For 8 crystals of three elements, the table gives the c-axis product of resistivity and mean free path, volume per atom, Drude plasma energy and transverse speed of sound as PBEsol calculations in VASP 6.6.1 yield them.

\begin{tabular}{lrrrr}
\hline
crystal & c-axis product of resistivity and mean free path (×10⁻¹⁶ Ω m²) & volume per atom (Å³) & Drude plasma energy (eV) & transverse speed of sound (km/s) \\
\hline
AlCuAg2 (P3m1) & 12.23 & 15.035 & 7.19 & 2.1 \\
NiIrRu2 (P-6m2) & 6.39 & 12.934 & 6.46 & 3.2 \\
NiPt2Re (P4/mmm) & 5.21 & 13.767 & 6.15 & 2.4 \\
VWN2 (P-6m2) & 7.15 & 9.275 & 5.41 & 4.5 \\
Ta3VN2 (P3m1) & 10.98 & 12.550 & 5.30 & 3.1 \\
Ti2CuW (P4/mmm) & 9.42 & 14.837 & 4.79 & 2.5 \\
InAgPt2 (P4/mmm) & 14.64 & 16.319 & 4.38 & 2.0 \\
AlNi2Cu (P4/mmm) & 12.85 & 11.160 & 3.99 & 3.4 \\
\hline
\end{tabular}

A higher transverse speed of sound usually goes with a smaller volume per atom, although the trend is not strict. One exception involves NiIrRu2 and Ta3VN2. Although NiIrRu2 has the higher transverse speed of sound, with 3.2 km/s against 3.1 km/s, its volume per atom of 12.934 Å³ is larger than that of Ta3VN2, 12.550 Å³. VWN2 has the highest transverse speed of sound in the table, 4.5 km/s, and InAgPt2 the lowest, 2.0 km/s.